# Survey of minimum direct gaps across crystals of space group Imm2

The table below gives the minimum direct gaps of 10 crystals of space group Imm2, calculated with PBE0@PBE in GPAW. Each structure had already been relaxed with PBE, and these calculations were performed on the resulting geometries. Mean atomic masses are included for reference. They are fixed by the composition and do not come from the calculations.

| crystal | minimum direct gap (eV) | mean atomic mass (u) |
|---|---|---|
| Al2Ga3As5 | 1.98 | 63.77 |
| Ga3In2P5 | 2.28 | 59.37 |
| AlGa4P5 | 3.07 | 46.07 |
| MgZnCdO3 | 2.95 | 41.68 |
| AlGaInAs3 | 1.61 | 72.72 |
| SiGe5 | 1.30 | 65.21 |
| AlGa2SbAs2 | 1.37 | 73.01 |
| LuAlGaN3 | 3.39 | 52.28 |
| Al2GaP3 | 3.29 | 36.10 |
| Al3As2P | 2.94 | 43.63 |

Taken as a whole, the table suggests that a lower mean atomic mass usually accompanies a larger minimum direct gap. LuAlGaN3 and MgZnCdO3 illustrate an exception: the minimum direct gap of LuAlGaN3 (3.39 eV) is larger than that of MgZnCdO3 (2.95 eV), but the mean atomic mass of LuAlGaN3 (52.28 u) is higher than that of MgZnCdO3 (41.68 u). The minimum direct gap ranges from 1.30 eV for SiGe5 up to 3.39 eV for LuAlGaN3. Splitting the table, the 4 entries that contain phosphorus average 2.90 eV in minimum direct gap, compared with 2.10 eV for the others.